Minimum direct gap and ionisation energy across films that contain tellurium

We calculated the minimum direct gap and ionisation energy for 9 films that contain tellurium, using PW91 in GPAW 26.7.0, and collected the results in the table that follows. Before any of this, the structures had been relaxed with a different method, PBE.

<table>
<tr><th>crystal</th><th>crystal structure</th><th>film</th><th>minimum direct gap (eV)</th><th>ionisation energy (eV)</th></tr>
<tr><td>MgTe(10-10)</td><td>wurtzite</td><td>8.0 Å</td><td>2.49</td><td>5.9</td></tr>
<tr><td>MgZnTe2(11-20)</td><td>P3m1</td><td>13.4 Å</td><td>1.90</td><td>5.6</td></tr>
<tr><td>Zn2TeSe(11-20)</td><td>R3m</td><td>8.4 Å</td><td>1.65</td><td>5.5</td></tr>
<tr><td>MgZnCd2Te4(010)</td><td>Cm</td><td>11.5 Å</td><td>1.57</td><td>5.4</td></tr>
<tr><td>ZnCd2Te3(11-20)</td><td>P3m1</td><td>9.2 Å</td><td>1.44</td><td>5.4</td></tr>
<tr><td>Sb4Te3S3(010)</td><td>C2/m</td><td>8.2 Å</td><td>1.35</td><td>4.9</td></tr>
<tr><td>Ge2SnTe2Se(11-20)</td><td>P3m1</td><td>4.2 Å</td><td>0.98</td><td>4.8</td></tr>
<tr><td>GeSn2Te2Se(010)</td><td>P2_1/m</td><td>4.3 Å</td><td>1.01</td><td>4.6</td></tr>
<tr><td>Pb3TeSe2(100)</td><td>Immm</td><td>8.9 Å</td><td>0.87</td><td>4.5</td></tr>
</table>

There is a tendency here: where the minimum direct gap is larger, the ionisation energy is usually higher too. The tendency does not hold for every pair. GeSn2Te2Se(010) has the larger minimum direct gap (1.01 eV against 0.98 eV for Ge2SnTe2Se(11-20)), yet its ionisation energy of 4.6 eV is lower than that of Ge2SnTe2Se(11-20), at 4.8 eV. MgTe(10-10) comes out with the highest ionisation energy in the table, 5.9 eV, while Pb3TeSe2(100) has the lowest, 4.5 eV.